The table lists elastic constant C33, longitudinal speed of sound and lattice parameter a for 16 crystals of space group P-3m1 that contain nitrogen. All values were calculated with PET-OMAD-S in UPET.

| crystal | C33 (GPa) | longitudinal speed of sound (km/s) | a (Å) |
|---|---|---|---|
| TiMoN2 | 644.10 | 8.651 | 2.841 |
| Al2GaN3 | 617.52 | 9.743 | 2.903 |
| HfMoN2 | 593.95 | 6.457 | 2.944 |
| Ti2VC2N | 481.97 | 9.696 | 2.973 |
| Ti3CN2 | 457.18 | 9.633 | 2.991 |
| Hf2TiC2N | 457.13 | 6.620 | 3.175 |
| Ti2VCN2 | 454.49 | 9.423 | 2.960 |
| HfW2N3 | 453.30 | 5.752 | 3.086 |
| ScAlInN3 | 439.58 | 8.029 | 3.108 |
| HfTi2N3 | 418.96 | 7.262 | 3.060 |
| YSc5N6 | 410.62 | 9.237 | 3.206 |
| HfMo2N3 | 410.00 | 6.547 | 3.079 |
| HfTiTaN3 | 389.92 | 6.188 | 3.091 |
| Sc2InN3 | 353.17 | 7.710 | 3.217 |
| MgHg2N2 | 183.95 | 3.939 | 3.429 |
| Zn2PbN2 | 157.14 | 4.523 | 3.474 |

Crystals with a larger lattice parameter a tend to have a lower elastic constant C33. Hf2TiC2N breaks the tendency. With 3.175 Å, its lattice parameter a is larger than the 3.060 Å of HfTi2N3. Its elastic constant C33 of 457.13 GPa is higher than the 418.96 GPa of HfTi2N3. A further exception: ScAlInN3 has a larger lattice parameter a than HfMo2N3 (3.108 Å vs. 3.079 Å), but its elastic constant C33 is higher (439.58 GPa vs. 410.00 GPa). Split the table. The 3 crystals that contain molybdenum average 2.955 Å in lattice parameter a, the remaining ones 3.129 Å.